Comparison of Grüneisen parameter, linear thermal expansion coefficient at 300 K and volume per atom across crystals of space group I-4m2

This table collects the Grüneisen parameter, linear thermal expansion coefficient at 300 K and volume per atom of 7 crystals of space group I-4m2. The values come from PBEsol calculations carried out in VASP 6.6.1.

<table>
<tr><th>crystal</th><th>Grüneisen parameter at 300 K</th><th>linear thermal expansion at 300 K (×10⁻⁶/K)</th><th>volume per atom (Å³)</th></tr>
<tr><td>AlB2As3</td><td>0.7</td><td>4.41</td><td>16.457</td></tr>
<tr><td>Ga2InP3</td><td>0.7</td><td>4.89</td><td>21.757</td></tr>
<tr><td>ScTaO4</td><td>0.7</td><td>3.46</td><td>13.117</td></tr>
<tr><td>Lu2VAsO8</td><td>0.7</td><td>3.89</td><td>12.685</td></tr>
<tr><td>B3SbAs2</td><td>0.8</td><td>4.32</td><td>15.011</td></tr>
<tr><td>Mg2ZnTe3</td><td>0.5</td><td>5.53</td><td>31.516</td></tr>
<tr><td>GaIn2AsP2</td><td>0.6</td><td>4.96</td><td>24.394</td></tr>
</table>

Where the linear thermal expansion coefficient at 300 K is larger, the volume per atom is mostly larger too. The trend does not hold for Lu2VAsO8 against ScTaO4. Although Lu2VAsO8 has a larger linear thermal expansion coefficient at 300 K, 3.89 ×10⁻⁶/K compared with 3.46 ×10⁻⁶/K, its volume per atom of 12.685 Å³ is smaller than the 13.117 Å³ of ScTaO4. The volume per atom ranges from 12.685 Å³ for Lu2VAsO8 to 31.516 Å³ for Mg2ZnTe3.